In this section I turn to 13 crystals of space group Amm2. Their formation energy, volume per atom and density of states near the Fermi level, as listed below, come from calculations with PBE that I carried out in CP2K. Unlike the other columns, the mean atomic mass requires no calculation of the kind described here, since it is fixed by the formula.

```
crystal      formation energy (eV/atom)  volume per atom (Å³)  DOS within 0.2 eV of the Fermi level (states/eV per atom)  mean atomic mass (u)
SrCaRu2O6                         −1.76                  12.0                                                      0.707                 42.58
RuWO5                             −1.63                  13.1                                                      0.246                 52.13
LaNiC2                            −0.28                  14.1                                                      0.512                 55.41
Pd3PtSi4                          −0.49                  14.7                                                      0.217                 78.34
Ti2Si3Ge                          −0.33                  14.9                                                      0.844                 42.10
Ta2Nb3P5                          −1.01                  16.0                                                      0.202                 79.55
ZrTiPdSi3                         −0.53                  16.2                                                      0.715                 54.96
Ti2In3Au3                         −0.18                  19.3                                                      0.687                128.89
La2AlGa3Ni2                       −0.58                  20.4                                                      0.700                 78.92
Hf2In3Au3                         −0.23                  20.5                                                      0.503                161.54
Ge7C                               0.33                  21.0                                                      0.130                 65.05
In4Ag3                             0.00                  22.7                                                      0.368                111.84
Ga4Bi3As                          −0.06                  31.2                                                      0.124                122.59
```

Of the crystals in the table, Ga4Bi3As has the largest volume per atom, 31.2 Å³, and SrCaRu2O6 the smallest, 12.0 Å³. Looking down the table, I see that the crystals with a larger volume per atom mostly show a higher formation energy too. I note an exception in La2AlGa3Ni2 and LaNiC2. Although La2AlGa3Ni2 has a larger volume per atom (20.4 Å³) than LaNiC2 (14.1 Å³), its formation energy of −0.58 eV/atom is lower than the −0.28 eV/atom found for LaNiC2.